# Gap between filled and empty levels and substitution energy of point defects in crystals that contain strontium

We ran r2SCAN calculations in GPAW on 12 point defects in crystals that contain strontium, and the table shows the resulting gap between filled and empty levels and substitution energy.

```
crystal     crystal structure                      defect  gap between filled and empty levels (eV)  substitution energy (eV)
SrTiO3       cubic perovskite  Pt-doped, cell of 40 atoms                                     2.193                       8.5
SrCaO2                   R-3m   P-doped, cell of 28 atoms                                     0.501                       6.7
SrO                 rock salt  Bi-doped, cell of 32 atoms                                     0.000                       6.3
SrCO3                    R-3c  Cd-doped, cell of 40 atoms                                     4.730                       4.7
Sr2ZnN2                I4/mmm  Bi-doped, cell of 25 atoms                                     0.403                       3.4
SrSe                rock salt  As-doped, cell of 32 atoms                                     0.000                       3.3
SrZn2P2                 P-3m1  In-doped, cell of 30 atoms                                     0.000                       1.3
SrN6                     Fddd   S-doped, cell of 42 atoms                                     1.524                       1.1
SrCl2                fluorite  Br-doped, cell of 24 atoms                                     5.830                       0.5
SrHfSb2Te2               P4mm  In-doped, cell of 24 atoms                                     0.000                       0.2
SrSi2                  P4_132  La-doped, cell of 48 atoms                                     0.000                      −0.1
SrSiO3       cubic perovskite  Ca-doped, cell of 40 atoms                                     3.829                      −0.3
```

In this table the gap between filled and empty levels and the substitution energy show no clear relation to each other.